The table below lists 6 sheets that contain tungsten with their work function, electron affinity, ionisation energy and mean nearest-neighbour distance, all of them calculated with PBE+D3(BJ) in VASP 6.6.1.

| crystal | form | work function (eV) | electron affinity (eV) | ionisation energy (eV) | mean nearest-neighbour distance (Å) |
|---|---|---|---|---|---|
| WS2 | 2 layers | 5.594 | 3.9 | 5.3 | 2.409 |
| NbWS4 | single layer | 5.840 | 5.8 | 5.8 | 2.422 |
| TaWS4 | single layer | 5.771 | 5.6 | 5.7 | 2.427 |
| WTeS | single layer | 4.404 | 3.4 | 4.8 | 2.507 |
| WSe2 | single layer | 4.902 | 3.4 | 5.1 | 2.539 |
| WMoTe4 | 3 layers | 4.377 | 3.8 | 4.6 | 2.720 |

Looking across the table, a higher ionisation energy tends to come with a larger electron affinity. An exception is WSe2: its ionisation energy is higher than that of WMoTe4 (5.1 eV against 4.6 eV), yet its electron affinity is smaller (3.4 eV against 3.8 eV).